# Change in volume per atom and maximum gap near the Fermi level in point defects in crystals that contain oxygen, calculated values

The change in volume per atom and maximum gap near the Fermi level of 8 point defects in crystals that contain oxygen are given below. Each value is a calculated result. The calculations used BEEF-vdW in VASP.

| crystal | crystal structure | defect | change in volume (%) | max. gap near the Fermi level (eV) |
|---|---|---|---|---|
| SnO2 | Pbcn | Si-doped, cell of 24 atoms | 7.781 | 0.414 |
| WO3 | P4/nmm | 25% Bi | 4.609 | 0.628 |
| TiO2 | I4_1/amd | Pd-doped, cell of 30 atoms | 0.836 | 1.480 |
| LaGaO3 | R-3c | Sn-doped, cell of 40 atoms | 3.511 | 2.808 |
| LiTaO3 | R3c | 12.5% Ga | −0.117 | 3.223 |
| MgAl2O4 | Cmcm | Se-doped, cell of 70 atoms | 3.385 | 3.301 |
| Ba3SiO5 | I4/mcm | S-doped, cell of 36 atoms | 4.412 | 3.709 |
| HfO2 | Pca2_1 | 25% Y | 5.524 | 4.308 |

There is no clear trend of the maximum gap near the Fermi level with the change in volume per atom in this table. The change in volume per atom ranges from −0.117 % to 7.781 %. The low end is LiTaO3 with 12.5% Ga. The high end is Si-doped SnO2.